## Calculated minimum direct gap and electron affinity for a set of films that contain silicon

The minimum direct gap and electron affinity of 9 films that contain silicon were determined by r2SCAN+rVV10 calculations in VASP and are presented below. The crystal structures were relaxed beforehand with PBE.

| crystal | crystal structure | film | minimum direct gap (eV) | electron affinity (eV) |
|---|---|---|---|---|
| SiSn(0001) | P-6m2 | 14.1 Å, H-capped | 0.434 | 4.14 |
| SiGe3(10-10) | P6_3mc | 13.9 Å, H-capped | 0.825 | 3.70 |
| Si3Pb2C5(100) | C2 | 15.0 Å | 1.126 | 3.12 |
| SiGe5(11-20) | P3m1 | 8.1 Å, H-capped | 1.465 | 3.37 |
| Si15Sb2N18(0001) | – | 7 Å, Sb at the surface | 1.765 | 3.74 |
| SnSiO4(010) | Cmmm | 13.0 Å | 1.918 | 5.80 |
| MgSiP2(010) | Pna2_1 | 12.1 Å | 2.016 | 3.96 |
| Si3N4(0001) | – | 7 Å, N at the surface | 2.252 | 3.76 |
| SiC(10-10) | wurtzite | 5.4 Å, H-capped | 3.915 | 1.45 |

The present results reveal no clear association between minimum direct gap and electron affinity. The largest electron affinity in the table, 5.80 eV, belongs to SnSiO4(010), and the smallest, 1.45 eV, to SiC(10-10).